Calculated electron affinity, minimum direct gap and ionisation energy of sheets that contain sulfur

Here we compare 12 sheets that contain sulfur by their electron affinity, minimum direct gap and ionisation energy. The values are not measured but calculated, with rSCAN in VASP 6.6.1. The calculations use structures that had previously been relaxed with PBE+D3(BJ).

\begin{tabular}{lrrrr}
\hline
crystal & form & electron affinity (eV) & minimum direct gap (eV) & ionisation energy (eV) \\
\hline
Bi4Te2Se3S & 2 layers & 4.9 & 0.63 & 5.471 \\
MoS2 & turned 180°, S over a hollow & 4.3 & 1.86 & 5.663 \\
WS2 & single layer & 3.9 & 2.03 & 5.943 \\
GaInSeS & single layer & 4.4 & 1.77 & 6.171 \\
In2SeS & 2 layers & 4.7 & 1.67 & 6.274 \\
Sn2Se3S & single layer & 5.3 & 1.14 & 6.332 \\
PtSnS4 & 3 layers & 5.2 & 1.20 & 6.343 \\
GaS & turned 180°, S over S & 3.8 & 2.77 & 6.397 \\
Zr2Hf3S10 & 2 layers & 5.4 & 1.38 & 6.718 \\
ZrS2 & turned 180°, S over Zr & 5.4 & 1.94 & 6.763 \\
ZrSnS4 & 2 layers & 6.4 & 1.26 & 6.934 \\
SnS2 & 2 layers & 5.4 & 1.97 & 7.095 \\
\hline
\end{tabular}

Crystals with a higher ionisation energy mostly have a larger electron affinity as well. Not every pair fits, however. For GaS and Bi4Te2Se3S the ionisation energy is 6.397 eV and 5.471 eV, and the electron affinity is 3.8 eV and 4.9 eV, so the higher ionisation energy here goes with the smaller electron affinity. A similar ionisation energy does not mean a similar electron affinity. For PtSnS4 the values are 6.343 eV and 5.2 eV, for GaS they are 6.397 eV and 3.8 eV.